Summary of band gap and ionisation energy across films with (11-20) faces

The table lists band gap and ionisation energy for 13 films with (11-20) faces, calculated with PBEsol in VASP 6.6.1.

| crystal | crystal structure | film | band gap (eV) | ionisation energy (eV) |
|---|---|---|---|---|
| Ge2SnS3(11-20) | P3m1 | 7.7 Å | 0.847 | 4.74 |
| Zn5Si5Se2C5S3(11-20) | – | 8 Å, Se at the surface | 0.795 | 4.76 |
| YCuO2(11-20) | R-3m | 3.5 Å | 2.452 | 4.79 |
| InAlSb2(11-20) | P3m1 | 11.2 Å | 0.833 | 4.81 |
| AlSb(11-20) | wurtzite | 13.1 Å | 1.019 | 4.93 |
| ScAlIn2As4(11-20) | P3m1 | 10.6 Å | 1.136 | 5.05 |
| MgHgTe2(11-20) | R3m | 6.9 Å | 1.283 | 5.26 |
| Ga3As2P(11-20) | P3m1 | 3.9 Å | 1.597 | 5.34 |
| Cd5Te4S(11-20) | R3m | 4.5 Å | 2.000 | 5.49 |
| CsKBr2(11-20) | P-3m1 | 9.4 Å | 4.056 | 5.76 |
| Zn4CdSeS4(11-20) | R3m | 3.9 Å | 2.521 | 6.00 |
| Mg3ZnSe4(11-20) | R-3m | 3.8 Å | 2.828 | 6.38 |
| InF3(11-20) | R-3c | 10.8 Å | 2.917 | 9.61 |

The ionisation energy ranges from 4.74 eV for Ge2SnS3(11-20) to 9.61 eV for InF3(11-20). Where the ionisation energy is higher, the band gap is larger in most cases.

The comparison between ScAlIn2As4(11-20) and YCuO2(11-20) breaks the pattern. The ionisation energy is 5.05 eV for ScAlIn2As4(11-20) and 4.79 eV for YCuO2(11-20), but the band gap of ScAlIn2As4(11-20), 1.136 eV, is smaller than the 2.452 eV found for YCuO2(11-20). Crystals that contain indium, 3 in all, show a mean ionisation energy of 6.49 eV. For the others the mean is 5.34 eV. With almost equal ionisation energy, 4.74 eV for Ge2SnS3(11-20) and 4.79 eV for YCuO2(11-20), the two still differ clearly in band gap, at 0.847 eV and 2.452 eV.